**Surface energy and mean nearest-neighbour distance for a set of films that contain carbon**

For 8 films that contain carbon, we calculated the surface energy and mean nearest-neighbour distance with MACE-MPA-0, using MACE, and collect the results in the following table.

| crystal | crystal structure | film | surface energy (J/m²) | mean nearest-neighbour distance (Å) |
|---|---|---|---|---|
| Ta2VC3(001) | Immm | 4.7 Å | 2.897 | 2.12 |
| HfTiC(100) | Cmmm | 3.5 Å | 2.000 | 2.14 |
| TiTaNbC3(010) | Imm2 | 6.6 Å | 1.998 | 2.15 |
| Hf2Ta3C5(110) | I4/mmm | 6.8 Å | 1.954 | 2.19 |
| NbC(001) | rock salt | 6.7 Å | 1.671 | 2.19 |
| HfTi2CN2(010) | Immm | 6.7 Å | 1.626 | 2.14 |
| Y2SeC(11-20) | R-3m | 7.4 Å | 1.295 | 2.46 |
| ZrNb2CN2(001) | I4/mmm | 13.3 Å | 0.843 | 2.20 |

Of all entries, Y2SeC(11-20) shows the largest mean nearest-neighbour distance, at 2.46 Å, while Ta2VC3(001) shows the smallest mean nearest-neighbour distance, at 2.12 Å. In most cases, a higher surface energy goes together with a smaller mean nearest-neighbour distance. Hf2Ta3C5(110) is an exception to this trend: its surface energy is higher than that of HfTi2CN2(010) (1.954 J/m² against 1.626 J/m²), yet its mean nearest-neighbour distance is larger (2.19 Å against 2.14 Å).